**Calculated Fermi velocity and mean nearest-neighbour distance for crystals of the NiAs type that contain phosphorus**

For 9 crystals of the NiAs type that contain phosphorus, Fermi velocity and mean nearest-neighbour distance were computed with r2SCAN, using VASP, and are collected below. Unlike the other columns, the mean atomic mass was not obtained from the calculations. It follows from the formula.

\begin{tabular}{lrrr}
\hline
crystal & mean Fermi velocity (×10⁵ m/s) & mean nearest-neighbour distance (Å) & mean atomic mass (u) \\
\hline
InP & 6.37 & 2.764 & 72.9 \\
GaP & 7.16 & 2.565 & 50.3 \\
NbP & 3.72 & 2.547 & 61.9 \\
WP & 7.13 & 2.458 & 107.4 \\
MoP & 6.13 & 2.458 & 63.5 \\
MnP & 4.39 & 2.412 & 43.0 \\
CoP & 5.38 & 2.278 & 45.0 \\
FeP & 3.44 & 2.275 & 43.4 \\
BP & 11.06 & 2.175 & 20.9 \\
\hline
\end{tabular}

On the whole, mean atomic mass and mean nearest-neighbour distance rise together. Where the mean atomic mass is higher, the mean nearest-neighbour distance is mostly larger too. Not every pair follows the tendency. The mean atomic mass of WP is higher than that of GaP (107.4 u versus 50.3 u), while its mean nearest-neighbour distance of 2.458 Å is smaller than the 2.565 Å of GaP. At the top of the range sits InP, with a mean nearest-neighbour distance of 2.764 Å. BP is at the bottom with 2.175 Å.